Calculated mean nearest-neighbour distance and surface energy for 10 films that contain selenium. Method: PET-OMAD-S. Code: UPET 0.3.1.

```
crystal          crystal structure    film  mean nearest-neighbour distance (Å)  surface energy (J/m²)
Bi2SeO2(101)                I4/mmm  11.1 Å                                 2.35                   0.52
TiSe(001)                     Pnma   6.3 Å                                 2.53                   0.86
ZnCd2SeS2(010)                Imm2   6.1 Å                                 2.39                   0.46
NaMo3Se3(0001)              P6_3/m   9.0 Å                                 2.63                   1.02
MgCd4Se4S(100)                Imm2   4.3 Å                                 2.51                   0.33
MgCd2Te2Se(010)                 Cm   4.5 Å                                 2.61                   0.26
BeSe(110)              zinc blende   5.4 Å                                 2.17                   0.65
ZrHfSe4(100)                 I-4m2   5.3 Å                                 2.52                   0.31
MgZnSe2(11-20)                P3m1   8.3 Å                                 2.43                   0.37
GeSnTeSe(11-20)                R3m   6.3 Å                                 2.66                   0.49
```

For surface energy, NaMo3Se3(0001) is at the top with 1.02 J/m² and MgCd2Te2Se(010) at the bottom with 0.26 J/m². No clear link between surface energy and mean nearest-neighbour distance in this table.